# Density and mean nearest-neighbour distance of crystals of three elements

For 19 crystals of three elements, density and mean nearest-neighbour distance were calculated with MACE-MPA-0 using MACE 0.3.16. The results are listed below. The mean atomic mass needs no calculation. It is fixed by the formula.

| crystal | structure | mean atomic mass (u) | density (g/cm³) | mean nearest-neighbour distance (Å) |
|---|---|---|---|---|
| CrHO2 | Pnma | 21 | 4.205 | 1.393 |
| SiPbO4 | P2_1 | 50 | 5.169 | 1.784 |
| GeSnO4 | Pnc2 | 43 | 6.463 | 1.916 |
| Cr3CuN | Pm-3m | 47 | 7.296 | 2.036 |
| ZrGeC2 | R3m | 47 | 5.413 | 2.047 |
| CsW2O6 | Fd-3m | 66 | 6.761 | 2.119 |
| Ta3NbC2 | P2/m | 110 | 13.168 | 2.190 |
| Hf2TaC3 | P-3m1 | 96 | 13.227 | 2.274 |
| Co4SnP | P-6m2 | 64 | 8.706 | 2.378 |
| Pt4SiGe | P-6 | 147 | 15.946 | 2.484 |
| IrRuSi2 | P4/mmm | 87 | 11.258 | 2.545 |
| Ca3GeO | Pm-3m | 42 | 3.173 | 2.589 |
| In3SbP2 | Imm2 | 88 | 4.996 | 2.620 |
| TiNbMo2 | P2/m | 83 | 8.398 | 2.727 |
| In2AsP | P4/nmm | 84 | 6.260 | 2.747 |
| AuPd3Pt | Pmmn | 142 | 14.792 | 2.797 |
| NaBiSe2 | Fd-3m | 97 | 5.876 | 3.001 |
| CsLiTe2 | P6_3/mmc | 99 | 3.864 | 3.157 |
| SrSn2Pb | P4/mmm | 133 | 7.344 | 3.489 |

Crystals with a higher mean atomic mass mostly have a larger mean nearest-neighbour distance as well. The tendency does not hold for Ta3NbC2 and TiNbMo2. With mean atomic mass values of 110 u and 83 u, the mean nearest-neighbour distance of Ta3NbC2 is smaller: 2.190 Å against 2.727 Å. Values of mean nearest-neighbour distance range from 1.393 Å for CrHO2 to 3.489 Å for SrSn2Pb.